### Calculated band gaps of crystals that contain oxygen

The values below are calculated, not measured. They give the band gaps of 9 crystals that contain oxygen, from rev-vdW-DF2 runs in Quantum ESPRESSO. Unlike the other columns, the mean atomic mass follows directly from the formula.

| crystal | mean atomic mass (u) | band gap (eV) |
|---|---|---|
| BaO (P4/nmm) | 77 | 3.4 |
| Sb2O3 (Pccn) | 58 | 2.0 |
| ZnGe2SnO4 (Cm) | 49 | 1.2 |
| Pb2O3 (Cmcm) | 92 | 0.9 |
| SnPbO2 (Imma) | 89 | 0.6 |
| WSiO4 (P-4m2) | 46 | 0.0 |
| CuGeO2 (P4/nmm) | 42 | 0.0 |
| WSnO5 (Pmma) | 55 | 0.0 |
| PbO (rock salt) | 112 | 0.0 |

We see no clear link between the mean atomic mass and the band gap in these data.